This table gives calculated values of the effective electron mass, effective hole mass and band gap for 8 crystals that contain tellurium. All calculations were carried out with mBJ in VASP. The crystal structures had been relaxed with PBE before these calculations were carried out.

```
crystal	structure	electron mass (mₑ)	hole mass (mₑ)	band gap (eV)
ZnCd2HgTe2Se2	Pm	0.121	0.26	1.067
HgPbTeSe	R3m	0.141	0.93	0.741
Cd5HgTe3S3	Pm	0.168	0.37	1.131
Cd4TeSe2S	Amm2	0.182	0.40	1.405
MgSn2Pb2Te2Se3	Cm	0.306	0.18	0.782
ZnPbTeSe	P3m1	0.411	0.56	1.414
SiTeS	I2_12_12_1	0.553	0.91	1.650
Si2Te3S	C2	0.723	0.97	1.652
```

The effective electron mass and the band gap broadly move together. A crystal with a larger effective electron mass will usually have a larger band gap, though not always. MgSn2Pb2Te2Se3 and Cd5HgTe3S3 go against this tendency. The effective electron mass is larger for MgSn2Pb2Te2Se3 (0.306 mₑ) than for Cd5HgTe3S3 (0.168 mₑ), whereas the band gap of MgSn2Pb2Te2Se3, 0.782 eV, is smaller than that of Cd5HgTe3S3, 1.131 eV. The largest band gap here is that of Si2Te3S, 1.652 eV, and the smallest is found for HgPbTeSe, 0.741 eV. These results do not show whether each crystal can be made, and a number of them are purely hypothetical.